Calculated band gap, surface energy and ionisation energy of films that contain arsenic

This table gives band gap, surface energy and ionisation energy for 9 films that contain arsenic. They were computed in VASP 6.6.1 at the PBEsol level.

\begin{tabular}{lrrrrr}
\hline
crystal & crystal structure & film & band gap (eV) & surface energy (J/m²) & ionisation energy (eV) \\
\hline
TiRhAs(110) & half-Heusler & 4.1 Å & 0.2 & 1.847 & 4.189 \\
Al5As4P(11-20) & R3m & 6.0 Å & 0.2 & 0.888 & 5.420 \\
Al5As3P2(010) & Cm & 5.9 Å & 0.3 & 0.928 & 5.465 \\
CaAlAs(11-20) & P3m1 & 9.9 Å & 0.3 & 0.786 & 3.717 \\
Ca3AsN(001) & Pnma & 10.0 Å & 0.5 & 0.860 & 2.054 \\
Ga3InSb2AsP(010) & Cm & 8.4 Å & 0.8 & 0.535 & 4.839 \\
GaAlAs2(11-20) & R3m & 16.1 Å & 0.8 & 0.767 & 5.130 \\
In5As4P(100) & I-4m2 & 8.6 Å & 0.9 & 0.561 & 4.958 \\
In2AsN(11-20) & R3m & 3.9 Å & 1.3 & 0.374 & 5.254 \\
\hline
\end{tabular}

Splitting the table gives a mean band gap of 1.0 eV for the 3 crystals that contain indium and 0.4 eV for all others. Across the table, the surface energy tends to be lower in crystals whose band gap is larger. Al5As3P2(010) departs from this pattern relative to Al5As4P(11-20). Its band gap is larger, 0.3 eV against 0.2 eV, while its surface energy is higher, 0.928 J/m² against 0.888 J/m².